Here we consider 12 crystals that contain manganese and report their maximum atomic spin moment and density of states near the Fermi level, which were calculated at the WC level with GPAW 26.7.0. Before these calculations, the crystal structures had been relaxed with PBEsol.

```
crystal,structure,max. spin moment of an atom (μB),DOS within 0.2 eV of the Fermi level (states/eV per atom)
VMn2Sn,Heusler,0.736,0.625
MnFeNi3Pd3,P-4m2,3.386,0.724
NbMnP2,P-3m1,1.745,0.556
Mn3GaCo4,P4/mmm,2.746,0.602
CaMn2Sb2,P-3m1,2.839,1.033
Mn3In2Re3C2,P4mm,2.128,0.961
MnIrSb,half-Heusler,3.137,0.420
BaMn2Bi2,I4/mmm,3.548,0.938
VMnPbAs,P3m1,2.630,0.751
V3Mn3Sn2,P-6m2,1.451,0.903
MnFeCoNi,Pmm2,2.072,1.188
TaNbMn4,F-43m,0.355,1.558
```

Among these crystals, BaMn2Bi2 has the largest maximum atomic spin moment, at 3.548 μB, while TaNbMn4 has the smallest, at 0.355 μB. Knowing the density of states near the Fermi level of a crystal in this set says little about its maximum atomic spin moment.